# Worked example: density, mean nearest-neighbour distance and formation energy of crystals that contain sulfur

The table holds calculated density, mean nearest-neighbour distance and formation energy for 9 crystals that contain sulfur. The method was SevenNet-l3i5, and the program was SevenNet.

```
crystal	structure	density (g/cm³)	mean nearest-neighbour distance (Å)	formation energy (eV/atom)
CrFeNi4S8	F-43m	4.652	2.199	-0.37
BaZrAl2S6	I-42m	3.872	2.517	-1.17
MgTiSb2S6	R3	3.699	2.491	-0.76
CdS	NiAs type	5.694	2.762	-0.48
Cu2SeS	P3m1	5.412	2.303	-0.14
NaLiS2	P3m1	1.984	2.466	-0.85
Hf2SN2	P-3m1	9.639	2.259	-1.80
TiPbSO2	P4mm	6.165	2.150	-1.85
AlAuS2	I-42d	5.529	2.357	-0.56
```

There is no clear connection between the density and the formation energy in these data. Cu2SeS has the highest formation energy in the table, -0.14 eV/atom. The lowest formation energy belongs to TiPbSO2, with -1.85 eV/atom.